## Computed minimum optical phonon frequency and bulk modulus across crystals of space group P2_1 that contain germanium

For 10 crystals of space group P2_1 that contain germanium, we calculated minimum optical phonon frequency and bulk modulus with MACE-MPA-0, using MACE 0.3.16. The results are given in the following table.

| crystal | min. optical phonon at Γ (cm⁻¹) | bulk modulus (GPa) |
|---|---|---|
| SiGeS4 | 49.92 | 25 |
| FePtSiGe | 66.18 | 112 |
| CoPdSiGe | 93.02 | 113 |
| MnMoGe2 | 87.76 | 114 |
| PdRuGe2 | 78.48 | 124 |
| CoPtSiGe | 73.80 | 148 |
| Fe2SiGe | 137.40 | 155 |
| Ni2SiGe | 112.93 | 156 |
| Ru2SiGe | 122.11 | 166 |
| CoRuSiGe | 130.42 | 188 |

Of all entries, SiGeS4 shows the lowest minimum optical phonon frequency, 49.92 cm⁻¹, and Fe2SiGe the highest, 137.40 cm⁻¹. There is a general tendency for the bulk modulus to be higher in crystals whose minimum optical phonon frequency is higher. An exception is found in CoPdSiGe and CoPtSiGe. The minimum optical phonon frequency is 93.02 cm⁻¹ for CoPdSiGe and 73.80 cm⁻¹ for CoPtSiGe, so CoPdSiGe has the higher minimum optical phonon frequency, while its bulk modulus, 113 GPa, is lower than that of CoPtSiGe, 148 GPa.